## Density of states near the Fermi level, band gap, mean nearest-neighbour distance and work function of films that contain oxygen from calculation

Using the unnamed code, we computed the density of states near the Fermi level, band gap, mean nearest-neighbour distance and work function of 6 films that contain oxygen at the r2SCAN+D3(BJ) level. The results are listed in the table.

```
crystal        crystal structure    film  DOS within 0.2 eV of the Fermi level (states/eV per atom)  band gap (eV)  mean nearest-neighbour distance (Å)  work function (eV)
Ti2AlO5(001)                Cmcm   4.8 Å                                                       0.56           0.00                                 1.81                 3.4
IrO2(110)               I4_1/amd   6.8 Å                                                       0.63           0.00                                 1.92                 5.8
Zr3O2(10-11)                R-3c   6.9 Å                                                       0.68           0.00                                 2.16                 2.9
Sr2Cu3O5(100)               Cmmm   7.8 Å                                                       0.72           0.00                                 1.99                 4.3
Sc6In2O(111)               Fm-3m  15.4 Å                                                       1.20           0.00                                 2.42                 3.9
Ti6NO2(11-20)              P-31m   7.7 Å                                                       1.22           0.00                                 2.03                 3.5
```

The largest mean nearest-neighbour distance in the table belongs to Sc6In2O(111) (2.42 Å) and the smallest mean nearest-neighbour distance to Ti2AlO5(001) (1.81 Å). In general, the density of states near the Fermi level increases with the mean nearest-neighbour distance, so that a larger mean nearest-neighbour distance mostly goes along with a higher density of states near the Fermi level. This trend is not without exceptions. Zr3O2(10-11) has a larger mean nearest-neighbour distance than Sr2Cu3O5(100) (2.16 Å against 1.99 Å), yet its density of states near the Fermi level is lower (0.68 states/eV per atom against 0.72 states/eV per atom).